The table below lists the minimum optical phonon frequency, maximum zone-centre phonon frequency without LO shift and density of 12 crystals of space group P-43m that contain germanium, as calculated with PET-OMat-S in UPET.

```
crystal,min. optical phonon at Γ (cm⁻¹),"max. phonon at Γ, no LO shift (cm⁻¹)",density (g/cm³)
Ge3C5,240.71,839.3,5.574
Ta4GeC3,80.88,654.0,10.555
Nb4GeC3,74.76,600.9,6.011
Ge5C3,135.65,594.1,5.631
Si7Ge,125.67,493.9,2.691
Si3Ge5,89.06,391.5,4.147
Ti3SiGe4,-53.31,308.8,3.913
Mg4GeBr4,-73.09,252.9,2.975
Ge5Sn3,45.06,235.8,5.243
Ca4GeBr4,45.42,211.5,2.812
Sr4GeBr4,46.40,149.1,3.267
Ba4GeBr4,34.65,120.4,3.570
```

A tendency is apparent: where the minimum optical phonon frequency is higher, the maximum zone-centre phonon frequency without LO shift is usually higher as well. This does not hold for Sr4GeBr4 and Ti3SiGe4. The minimum optical phonon frequency is 46.40 cm⁻¹ for Sr4GeBr4 and −53.31 cm⁻¹ for Ti3SiGe4, whereas the maximum zone-centre phonon frequency without LO shift is 149.1 cm⁻¹ for Sr4GeBr4 and 308.8 cm⁻¹ for Ti3SiGe4, so that the maximum zone-centre phonon frequency without LO shift of Sr4GeBr4 is lower. The results for Ge5C3 and Ta4GeC3 do not follow the tendency either. Ge5C3 shows the higher minimum optical phonon frequency of the two (135.65 cm⁻¹ compared with 80.88 cm⁻¹), whereas its maximum zone-centre phonon frequency without LO shift, at 594.1 cm⁻¹, is lower than the value of 654.0 cm⁻¹ obtained for Ta4GeC3. Of the crystals in the table, Ge3C5 has the highest minimum optical phonon frequency, at 240.71 cm⁻¹, and Mg4GeBr4 has the lowest, at −73.09 cm⁻¹. Where a frequency in this table is negative, it represents an imaginary mode. A structure with such a mode is not stable in this form.